## Computed values of density, formation energy and mean nearest-neighbour distance for crystals that contain indium

The following values of density, formation energy and mean nearest-neighbour distance were obtained from PBEsol calculations in SIESTA for 19 crystals that contain indium.

```
crystal     structure  density (g/cm³)  formation energy (eV/atom)  mean nearest-neighbour distance (Å)
MgIn2            Cmmm            5.768                     −0.0470                               3.0399
In5Te3S2       I4/mmm            6.277                     −0.3599                               2.8687
In4Au3Sn2       P-3m1            9.778                     −0.1547                               2.8544
In3Sb2As        I-4m2            5.568                     −0.1113                               2.7579
In2SbAs           R3m            5.578                     −0.1182                               2.6960
AlGaInSb3          Cm            5.152                     −0.1028                               2.6884
InCuAuSn         P3m1           10.120                     −0.0761                               2.6682
InAs         wurtzite            5.488                     −0.2117                               2.6497
Ga2InSb2P        P3m1            5.205                     −0.0887                               2.5614
AlGaIn2As4         Cm            5.048                     −0.2669                               2.5086
AlGa3InAs5        R3m            4.947                     −0.3165                               2.4861
YSc4InN6         P4mm            5.363                     −1.8658                               2.2172
InO            I4/mmm            5.882                     −1.3643                               2.2086
ScGaIn2N4       I-4m2            7.082                     −0.6267                               2.1787
SrIn2H2         P-3m1            5.596                     −0.3895                               2.0795
Al2InN3          Immm            5.872                     −0.8708                               2.0556
GaIn3O6            Cm            6.693                     −1.7054                               2.0359
Al2GaIn3N6         Cm            5.777                     −0.6394                               1.9696
AlInO3             Cm            5.445                     −2.2985                               1.9162
```

The formation energy ranges from −2.2985 eV/atom for AlInO3 to −0.0470 eV/atom for MgIn2. Crystals with a higher formation energy tend to have a larger mean nearest-neighbour distance as well. An exception is found in Ga2InSb2P and In5Te3S2: although the formation energy of Ga2InSb2P is higher (−0.0887 eV/atom against −0.3599 eV/atom), its mean nearest-neighbour distance is smaller than that of In5Te3S2 (2.5614 Å against 2.8687 Å). The mean formation energy is −1.7894 eV/atom for the 3 crystals that contain oxygen and −0.3904 eV/atom for the others.